### Density of states near the Fermi level and change in volume per atom of point defects in crystals that contain silicon

The table below lists density of states near the Fermi level and change in volume per atom for 10 point defects in crystals that contain silicon. All values are calculated, using PBE in Quantum ESPRESSO 7.5.

\begin{tabular}{lrrrr}
\hline
crystal & crystal structure & defect & DOS within 0.4 eV of the Fermi level (states/eV per atom) & change in volume (\%) \\
\hline
Si3Ge4Sn & P3m1 & Bi-doped, cell of 32 atoms & 0.152 & 0.97 \\
WSi2 & I4/mmm & 11.1\% V & 0.183 & -0.64 \\
HfTiSi4 & P2/c & Ta-doped, cell of 24 atoms & 0.290 & 0.20 \\
TaSiC2 & P6\_3mc & N-doped, cell of 32 atoms & 0.337 & -0.58 \\
NbV2WSi8 & Pmmm & Ti-doped, cell of 24 atoms & 0.347 & 1.27 \\
ZrHfTa2Si4 & Pmm2 & 25\% Nb, +2\% biaxial strain in the (001) plane & 0.482 & -0.17 \\
TiNbSiGe & Pmmm & 25\% Ta & 0.510 & -0.14 \\
Ti2NiPtSi4 & Pm & 6.25\% Bi & 0.530 & 3.44 \\
Zr3Ti2Si3 & P6\_3/mcm & Nb-doped, cell of 32 atoms & 0.636 & -0.92 \\
Cr3Si & Pm-3n & 25\% As & 0.749 & 1.23 \\
\hline
\end{tabular}

The largest change in volume per atom in the table belongs to Ti2NiPtSi4 with 6.25% Bi (3.44 %). The smallest belongs to Nb-doped Zr3Ti2Si3 (-0.92 %). Sorting by change in volume per atom doesn't put the densities of states near the Fermi level in any clear order.